**Films with (100) faces: surface energy and mean nearest-neighbour distance**

The table lists the surface energy and mean nearest-neighbour distance of 13 films with (100) faces, calculated with PBEsol in VASP 6.6.1.

| crystal | crystal structure | film | surface energy (J/m²) | mean nearest-neighbour distance (Å) |
|---|---|---|---|---|
| WMo(100) | Cmmm | 4.7 Å | 4.132 | 2.6416 |
| ZrTiN(100) | Pmn2_1 | 4.7 Å | 2.486 | 2.0149 |
| MnAlGe(100) | P4/nmm | 3.8 Å | 1.637 | 2.4898 |
| RuAsN(100) | Pmn2_1 | 5.7 Å | 1.544 | 1.9138 |
| Cu3Ge(100) | Pmmn | 6.2 Å | 1.188 | 2.5621 |
| CuAuSn2(100) | Pnnm | 10.5 Å | 1.130 | 2.6331 |
| Ta2FeO6(100) | P4_2/mnm | 4.8 Å | 1.115 | 1.8829 |
| InAu3(100) | I4/mmm | 4.1 Å | 0.953 | 2.8061 |
| Ca2Au2Pb(100) | P4/mbm | 7.9 Å | 0.894 | 2.9393 |
| TiO2(100) | rutile | 9.2 Å | 0.811 | 1.8473 |
| NaPd3(100) | I4/mmm | 3.9 Å | 0.799 | 2.6279 |
| Ga3As2N(100) | Imm2 | 3.7 Å | 0.502 | 2.0413 |
| MgZn2S3(100) | I-4m2 | 3.8 Å | 0.457 | 2.2613 |

- The largest mean nearest-neighbour distance belongs to Ca2Au2Pb(100) with 2.9393 Å, the smallest mean nearest-neighbour distance to TiO2(100) with 1.8473 Å.
- No consistent trend connects the mean nearest-neighbour distances to the surface energies in this set.
- The surface energy hardly separates TiO2(100) (0.811 J/m²) from NaPd3(100) (0.799 J/m²), while the mean nearest-neighbour distance does, with 1.8473 Å against 2.6279 Å.